**Results for crystals of space group P-4m2: minimum optical phonon frequency, elastic constant C33, Young's modulus and elastic constant C13**

In the table, calculated values of the minimum optical phonon frequency, elastic constant C33, Young's modulus and elastic constant C13 are given for 9 crystals of space group P-4m2. The calculations were performed with SIESTA at the AM05 level.

| crystal | min. optical phonon at Γ (cm⁻¹) | C33 (GPa) | Young's modulus (GPa) | C13 (GPa) |
|---|---|---|---|---|
| GaBN2 | 338.9 | 498 | 440.4 | 172 |
| YGaN2 | 158.6 | 165 | 89.0 | 113 |
| Al4AsP3 | 93.8 | 120 | 112.7 | 59 |
| Al2SbP | 95.2 | 98 | 92.8 | 48 |
| Ga2SbP | 68.7 | 101 | 96.5 | 42 |
| NaLiHgTe2 | 30.0 | 48 | 29.0 | 27 |
| KMgScN2 | 55.0 | 73 | 59.3 | 11 |
| Rb3K3Cu2O2 | 33.4 | 42 | 30.9 | 9 |
| Rb3K3Ag2O2 | 36.9 | 36 | 27.6 | 8 |

Of all entries, GaBN2 has the highest minimum optical phonon frequency and NaLiHgTe2 the lowest, with 338.9 cm⁻¹ and 30.0 cm⁻¹ respectively. The minimum optical phonon frequency and the elastic constant C33 are found to rise together in most cases.

Rb3K3Ag2O2 goes against this: its minimum optical phonon frequency is higher than that of NaLiHgTe2 (36.9 cm⁻¹ against 30.0 cm⁻¹), yet its elastic constant C33 is lower (36 GPa against 48 GPa). Averaged over the 3 crystals that contain gallium, the minimum optical phonon frequency is 188.7 cm⁻¹. For the remaining crystals, the average is 57.4 cm⁻¹.